On the ionisation energy, mean nearest-neighbour distance and electron affinity of films with (001) faces that contain sulfur

What follows is a table of 8 films with (001) faces that contain sulfur together with their ionisation energy, mean nearest-neighbour distance and electron affinity. The values are not measured but calculated, using PBEsol as implemented in GPAW 26.7.0.

| crystal | crystal structure | film | ionisation energy (eV) | mean nearest-neighbour distance (Å) | electron affinity (eV) |
|---|---|---|---|---|---|
| InS(001) | Pnnm | 5.9 Å | 5.5 | 2.430 | 4.77 |
| HfSO(001) | P2_13 | 8.5 Å | 5.2 | 2.146 | 3.08 |
| RbFeS2(001) | C2/c | 9.5 Å | 4.5 | 2.403 | 4.39 |
| Na3AsS4(001) | I-43m | 7.0 Å | 6.2 | 2.424 | 4.06 |
| Ti3S2O4(001) | – | 7 Å, S at the surface | 6.9 | 2.013 | 5.82 |
| BaS2(001) | Cmcm | 15.0 Å | 3.8 | 2.458 | 3.01 |
| Sr3Cd2S5(001) | – | 15 Å, Cd at the surface | 6.1 | 2.785 | 5.63 |
| Na2S(001) | Pnma | 4.2 Å | 3.1 | 2.627 | 1.37 |

The highest ionisation energy in the table belongs to Ti3S2O4(001) and the lowest to Na2S(001), the two values being 6.9 eV and 3.1 eV. Comparing the electron affinity with the ionisation energy, one finds that the two mostly rise together, a larger electron affinity going with a higher ionisation energy in most of the table. A departure from this tendency is seen for InS(001) and Na3AsS4(001). Of the two, InS(001) has the larger electron affinity, 4.77 eV compared with 4.06 eV, whereas its ionisation energy, 5.5 eV, is lower than the 6.2 eV of Na3AsS4(001).